**Table of computed degree of spin polarisation near the Fermi level and maximum atomic spin moment for crystals of three elements**

The following table presents the degree of spin polarisation near the Fermi level and maximum atomic spin moment of 14 crystals of three elements, as calculated with LDA (VWN) using FLEUR. The calculations rest on crystal structures obtained beforehand by relaxation with PBEsol. The column for mean atomic mass is derived from the composition of each crystal rather than from the calculations.

| crystal | structure | mean atomic mass (u) | degree of spin polarisation (%) | max. spin moment of an atom (μB) |
|---|---|---|---|---|
| FeNi6Pt | Fm-3m | 75.39 | 66.43 | 2.93 |
| FeCo2Pd | P4/mmm | 70.03 | 65.13 | 2.72 |
| CoNi2Ru | F-43m | 69.35 | 4.06 | 1.49 |
| NiPt2Ru | Heusler | 137.48 | 15.07 | 0.97 |
| SmCdPd | P-62m | 123.06 | 92.21 | 5.61 |
| Fe2Co2Ni | R3m | 57.65 | 20.19 | 2.11 |
| FeNi6Sb | P4/mmm | 66.22 | 45.61 | 2.86 |
| Al2CoNi3 | P4mm | 48.16 | 27.11 | 0.36 |
| CoNiSi | half-Heusler | 48.57 | 56.63 | 0.81 |
| Gd2Pd2Pb | P4/mbm | 146.91 | 1.92 | 6.93 |
| NbVO4 | Cmmm | 34.64 | 79.08 | 1.30 |
| FeCo2Pt | Pmm2 | 92.20 | 45.37 | 2.67 |
| FeNi2Pd | P4/mmm | 69.91 | 63.33 | 2.96 |
| FePdPt2 | P4/mmm | 138.11 | 44.18 | 3.15 |

Of all the entries, Gd2Pd2Pb shows the largest maximum atomic spin moment (6.93 μB), while Al2CoNi3 shows the smallest maximum atomic spin moment (0.36 μB). In general, the mean atomic mass tends to be higher where the maximum atomic spin moment is larger. FeNi6Sb and NiPt2Ru do not follow the tendency. The maximum atomic spin moment is 2.86 μB for FeNi6Sb and 0.97 μB for NiPt2Ru, so larger for FeNi6Sb, while the mean atomic mass of FeNi6Sb (66.22 u) is lower than that of NiPt2Ru (137.48 u). The 5 crystals that contain palladium have a mean maximum atomic spin moment of 4.27 μB, while the remaining crystals have a mean of 1.72 μB.